# Sheets that contain antimony: ionisation energy, electron affinity and band gap

We calculated the ionisation energy, electron affinity and band gap of 9 sheets that contain antimony. The method was PBE0@PBE, and the program was GPAW. The atomic positions and cell shapes were taken from a prior r2SCAN+D3(BJ) relaxation.

| crystal | form | ionisation energy (eV) | electron affinity (eV) | band gap (eV) |
|---|---|---|---|---|
| SbBr3 | 4 layers | 7.52 | 3.385 | 4.13 |
| SbAsI6 | single layer | 6.81 | 3.440 | 3.37 |
| Sb4Se3S3 | 2 layers | 5.93 | 3.790 | 2.14 |
| Bi3SbTe6 | single layer | 5.86 | 3.949 | 1.91 |
| Bi2Sb4Te3Se6 | single layer | 6.03 | 4.245 | 1.78 |
| BiSb3Te6 | single layer | 5.61 | 3.842 | 1.77 |
| Bi2Sb2Te5S | single layer | 5.61 | 3.947 | 1.66 |
| Bi5SbTe9 | 2 layers | 5.50 | 4.063 | 1.44 |
| BiSb3Te3Se3 | 2 layers | 5.47 | 4.285 | 1.18 |

The band gap of SbBr3 is the largest in this set, at 4.13 eV. At the other end, BiSb3Te3Se3 has a band gap of 1.18 eV. In this table, band gap and ionisation energy mostly rise together. A few crystals may depart from this.

Compare Sb4Se3S3 with Bi2Sb4Te3Se6. The band gap is 2.14 eV for Sb4Se3S3 and 1.78 eV for Bi2Sb4Te3Se6. The ionisation energy, however, is 5.93 eV for Sb4Se3S3 and 6.03 eV for Bi2Sb4Te3Se6, so that of Sb4Se3S3 is lower. 6 crystals in the table contain tellurium. Their mean band gap is 1.62 eV. The remaining crystals average 3.21 eV.